**The Young's modulus, longitudinal speed of sound and maximum zone-centre phonon frequency without LO shift of crystals that contain silicon**

We computed the Young's modulus, longitudinal speed of sound and maximum zone-centre phonon frequency without LO shift of 12 crystals that contain silicon at the MACE-MPA-0 level in MACE 0.3.16, and the table gathers the values.

```
crystal       structure  Young's modulus (GPa)  longitudinal speed of sound (km/s)  max. phonon at Γ, no LO shift (cm⁻¹)
ZrMoSi            P-62m                  244.0                                 6.8                                419.67
Mg4SiSnO8          P3m1                   64.2                                 5.8                                852.51
ZrNi3Si3Ge           Pm                  119.4                                 5.7                                394.98
ZrSi2O6            C2/c                  128.6                                 6.8                               1034.46
Cr2WSi6            C222                  376.2                                 8.0                                427.62
ZrHfSiGe           Pmmm                  109.7                                 4.8                                299.67
NiIrSi2          Pmn2_1                  225.9                                 5.7                                439.49
HfTaVSi6             P2                  302.3                                 6.9                                384.87
ZrWSi4             F222                  267.5                                 6.7                                374.70
ZrTi2NbSi8         Pmm2                  241.7                                 7.8                                406.13
ZnCu2SiSe2S2         C2                   70.6                                 4.8                                434.67
Zr3Si3N8           Imm2                  158.4                                 6.9                                755.04
```

Cr2WSi6 has the highest Young's modulus in the table, at 376.2 GPa, and Mg4SiSnO8 has the lowest Young's modulus, at 64.2 GPa. Crystals with a higher longitudinal speed of sound tend to have a higher Young's modulus as well, though not necessarily without exceptions. The trend does not hold for Zr3Si3N8 and ZrWSi4. Although the longitudinal speed of sound of Zr3Si3N8 is higher (6.9 km/s versus 6.7 km/s), its Young's modulus (158.4 GPa) is lower than that of ZrWSi4 (267.5 GPa). Mg4SiSnO8 and ZrHfSiGe form a further exception. At 5.8 km/s, Mg4SiSnO8 has a higher longitudinal speed of sound than ZrHfSiGe, which reaches 4.8 km/s. Its Young's modulus, however, is lower than that of ZrHfSiGe, with 64.2 GPa against 109.7 GPa. For ZrSi2O6 and HfTaVSi6 the longitudinal speed of sound is nearly the same, 6.8 km/s and 6.9 km/s, whereas the Young's modulus differs clearly: 128.6 GPa for ZrSi2O6 and 302.3 GPa for HfTaVSi6.